The lattice parameters a given here for 9 crystals of space group P6_3/mmc that contain arsenic came from PET-MAD-S 1.6 calculations run in UPET. The mean atomic mass in the table was not a result of the calculations but followed from the formula.

```
crystal  mean atomic mass (u)  a (Å)
SrAuAs                    120   4.49
CaHgAs                    105   4.74
NaAuAs                     98   4.27
ZrAs                       83   3.85
NaAgAs                     69   4.61
K2InAs                     67   5.33
NaCuAs                     54   3.99
BeCuAs                     49   3.73
K2NaAs                     44   5.32
```

Knowing the mean atomic mass of a crystal here gave no clear indication of its lattice parameter a. At the two ends of the range of lattice parameter a stood K2InAs with 5.33 Å and BeCuAs with 3.73 Å. Along NaCuAs 3.99 Å, NaAgAs 4.61 Å, NaAuAs 4.27 Å, one element moved down its group while the others stayed the same, and the lattice parameter a did not move steadily either way.